## Films with (100) faces: mean nearest-neighbour distance, work function and surface energy

Below are the mean nearest-neighbour distance, work function and surface energy of 8 films with (100) faces, all computed with PBEsol using Quantum ESPRESSO 7.5.

```
crystal        crystal structure    film  mean nearest-neighbour distance (Å)  work function (eV)  surface energy (J/m²)
TiVO4(100)                  Cmmm  12.9 Å                                 1.83               5.700                    0.4
VRuO4(100)                  Cmmm  13.0 Å                                 1.88               5.324                    1.1
PdPtSi2(100)              Pmn2_1   5.3 Å                                 2.38               4.771                    1.7
NiCu2(100)                  Immm   3.7 Å                                 2.39               4.604                    2.2
Ti2Mo3(100)                 C2/m   6.3 Å                                 2.56               3.430                    2.6
NbAl3(100)                I4/mmm   9.6 Å                                 2.69               4.441                    2.2
SrAu2As2(100)             P4/nmm   6.8 Å                                 2.70               4.301                    0.6
ScTaAl2(100)              Pmn2_1   5.7 Å                                 2.71               3.519                    1.6
```

The work function ranges from 3.430 eV for Ti2Mo3(100) to 5.700 eV for TiVO4(100). Where the work function is larger, the mean nearest-neighbour distance is usually smaller. SrAu2As2(100) and Ti2Mo3(100) are an exception. With 4.301 eV against 3.430 eV, SrAu2As2(100) has the larger work function, yet its mean nearest-neighbour distance of 2.70 Å is larger than the 2.56 Å of Ti2Mo3(100).